Lattice parameter b, density and lattice parameter a in crystals of space group P2/m that contain ruthenium

Below you find the lattice parameter b, density and lattice parameter a of 8 crystals of space group P2/m that contain ruthenium. None of these values were measured. They were calculated with LDA in the unnamed plane-wave code.

```
crystal	b (Å)	density (g/cm³)	a (Å)
TiTaRu2	2.911	12.0	4.4135
IrRu3O8	3.094	8.5	4.4219
FeRuS4	3.430	5.7	4.4268
V2IrRuO8	2.859	7.4	4.5313
FeRuSe4	3.615	7.9	4.7668
FeRuTe4	3.895	8.8	5.1981
CoPd2RuSi8	3.887	5.8	6.8473
CoIr2RuSi8	3.829	7.5	6.8809
```

Let us start with the lattice parameter a. CoIr2RuSi8 has the largest lattice parameter a in the table, at 6.8809 Å. TiTaRu2 has the smallest, at 4.4135 Å. There is a tendency in the table. Crystals with a larger lattice parameter a generally show a larger lattice parameter b. It holds for most crystals, but not necessarily for all. Here is one exception. The lattice parameter a of V2IrRuO8 is 4.5313 Å, and that of IrRu3O8 is 4.4219 Å. So V2IrRuO8 has the larger lattice parameter a. But the lattice parameter b of V2IrRuO8 is smaller: 2.859 Å, compared with 3.094 Å for IrRu3O8. Follow the lattice parameter a along FeRuS4 4.4268 Å, FeRuSe4 4.7668 Å, FeRuTe4 5.1981 Å. It increases each time the changing element moves one row down its group.